Below are formation energy and lattice parameter b of 7 crystals of space group Cm that contain palladium, calculated with r2SCAN+rVV10 using the unnamed code. The mean atomic mass column is taken from the formula, not calculated.

| crystal | formation energy (eV/atom) | b (Å) | mean atomic mass (u) |
|---|---|---|---|
| Pd2SiGeS6 | -0.596 | 3.433 | 51 |
| Al2CoPd6 | -0.485 | 3.682 | 83 |
| Ta2PdP3F3 | -1.286 | 2.743 | 69 |
| Pd2Pt2SiGe | -0.564 | 3.946 | 117 |
| TaNbPdSe6 | -0.799 | 3.382 | 95 |
| TiPdMoS6 | -0.882 | 3.179 | 49 |
| Al4CoPd4 | -0.639 | 2.866 | 66 |

Where the lattice parameter b is larger, the formation energy is mostly higher as well. Pd2Pt2SiGe and Al2CoPd6 go against this: Pd2Pt2SiGe has the larger lattice parameter b (3.946 Å vs 3.682 Å), yet its formation energy is lower (-0.564 eV/atom vs -0.485 eV/atom). The lattice parameter b ranges from 2.743 Å for Ta2PdP3F3 to 3.946 Å for Pd2Pt2SiGe.